# Point defects in crystals that contain aluminium: density of states near the Fermi level and pair interaction energy

Given below: density of states near the Fermi level and pair interaction energy of 7 point defects in crystals that contain aluminium. All values were calculated with PBEsol, using the unnamed plane-wave code.

```
crystal   crystal structure                                       defect  DOS within 0.4 eV of the Fermi level (states/eV per atom)  pair interaction energy, negative for attraction (eV)
ThAl2           cubic Laves     far pair of Zn dopants, cell of 24 atoms                                                       0.85                                                    0.0
NbAl6W               I4/mmm   close pair of Zn dopants, cell of 32 atoms                                                       0.28                                                    0.2
TiAl2              I4_1/amd     far pair of Ge dopants, cell of 24 atoms                                                       0.50                                                    0.1
Ca2Al7Cu               Cmm2     far pair of Sn dopants, cell of 30 atoms                                                       0.29                                                    0.3
AlNi              CsCl type   close pair of Si dopants, cell of 32 atoms                                                       0.33                                                    0.1
TiAl                 P4/mmm   close pair of Ge dopants, cell of 32 atoms                                                       0.82                                                    0.1
Mn3Al10            P6_3/mmc  middle pair of Ga dopants, cell of 26 atoms                                                       0.52                                                    0.0
```

Density of states near the Fermi level: maximum 0.85 states/eV per atom (ThAl2 (far pair of Zn dopants)), minimum 0.28 states/eV per atom (NbAl6W (close pair of Zn dopants)). In most cases, the crystal with the higher pair interaction energy has the lower density of states near the Fermi level. An exception: the pair interaction energy of Ca2Al7Cu (far pair of Sn dopants) is higher than that of NbAl6W (close pair of Zn dopants) (0.3 eV against 0.2 eV), but its density of states near the Fermi level is higher (0.29 states/eV per atom against 0.28 states/eV per atom).